### The change in volume per atom and distance to the site's neighbours of point defects in crystals that contain copper

Listed below are 12 point defects in crystals that contain copper together with their change in volume per atom and distance to the site's neighbours, as calculated with PBEsol using the unnamed code.

```
crystal     crystal structure                      defect  change in volume (%)  mean distance to neighbours (Å)
KCu4S3                 P4/mmm   Y-doped, cell of 32 atoms                 -3.03                            3.500
Cu2O                    Pn-3m  Re-doped, cell of 24 atoms                  0.95                            1.895
Cu3AsS4                 I-42m  Si-doped, cell of 32 atoms                 -1.22                            2.163
Cu2ZnSnS4                 I-4   Y-doped, cell of 32 atoms                  0.89                            2.574
Cu2HgSnTe4              I-42m  Sb-doped, cell of 32 atoms                  0.34                            2.860
AlCuS2                  I-42d  Pb-doped, cell of 32 atoms                  3.24                            2.640
Cu                        fcc  Sb-doped, cell of 27 atoms                  3.65                            2.614
HfCu2P2                 P-3m1  Sc-doped, cell of 30 atoms                  0.13                            2.645
Al2Cu                  I4/mcm                      25% Na                  8.40                            3.023
Cu2ZnSnSe4              I-42m   Y-doped, cell of 32 atoms                  0.81                            2.694
Ba2CuO3                  Immm   F-doped, cell of 30 atoms                  1.46                            2.304
CaCuO2                 P4/mmm   S-doped, cell of 32 atoms                  4.45                            2.079
```

The distance to the site's neighbours ranges from 1.895 Å for Re-doped Cu2O to 3.500 Å for Y-doped KCu4S3. No clear trend connects the change in volume per atom with the distance to the site's neighbours among these crystals. The 3 crystals that contain oxygen have a mean distance to the site's neighbours of 2.093 Å, while the others average 2.746 Å.